### Densities of states near the Fermi level of crystals of space group I4/mmm: calculated values

We calculated the densities of states near the Fermi level of 14 crystals of space group I4/mmm with LDA, using FLEUR, and collected the results in the table below. Prior to these calculations, the structures were relaxed with r2SCAN. Values of the mean atomic mass were taken from the formula of each crystal rather than from the calculations.

| crystal | DOS within 0.2 eV of the Fermi level (states/eV per atom) | mean atomic mass (u) |
|---|---|---|
| Rh2IrSn | 1.2 | 129.2 |
| Zr2Zn | 1.1 | 82.6 |
| VRh8 | 1.1 | 97.1 |
| NbPd2 | 0.7 | 101.9 |
| Zr2Ag | 0.6 | 96.8 |
| Zr2Au | 0.6 | 126.5 |
| NbPt2 | 0.5 | 161.0 |
| SrPd2Sb2 | 0.4 | 108.8 |
| Cd | 0.3 | 112.4 |
| SrCu2P2 | 0.3 | 55.3 |
| Al4Co2RhRu | 0.3 | 53.7 |
| Pt2Ge | 0.3 | 154.3 |
| HgPb2H6 | 0.2 | 69.0 |
| Bi2TeO2 | 0.1 | 115.5 |

We found no systematic connection between the density of states near the Fermi level and the mean atomic mass here.